Table of Fermi velocity and density of states near the Fermi level, crystals of space group R3m

The table lists 8 crystals of space group R3m with their Fermi velocity and density of states near the Fermi level, calculated with PW91 in SIESTA. The calculations used structures previously relaxed with PBE.

```
crystal   mean Fermi velocity (×10⁵ m/s)  DOS within 0.2 eV of the Fermi level (states/eV per atom)
NiAg2Ru                            3.237                                                       1.05
NiCu2Ru                            3.238                                                       1.00
VWAsC                              3.093                                                       0.60
VWPC                               3.438                                                       0.52
VWCO                               4.036                                                       0.49
VWCN                               4.453                                                       0.45
ZrHfCN                             8.399                                                       0.24
CdSnBiSb                           4.472                                                       0.19
```

A tendency is seen for the density of states near the Fermi level to be lower in crystals whose Fermi velocity is higher. Against the tendency, the density of states near the Fermi level of NiAg2Ru is higher than that of VWAsC (1.05 states/eV per atom against 0.60 states/eV per atom), although NiAg2Ru has the higher Fermi velocity (3.237 ×10⁵ m/s against 3.093 ×10⁵ m/s). Fermi velocity: maximum for ZrHfCN (8.399 ×10⁵ m/s), minimum for VWAsC (3.093 ×10⁵ m/s).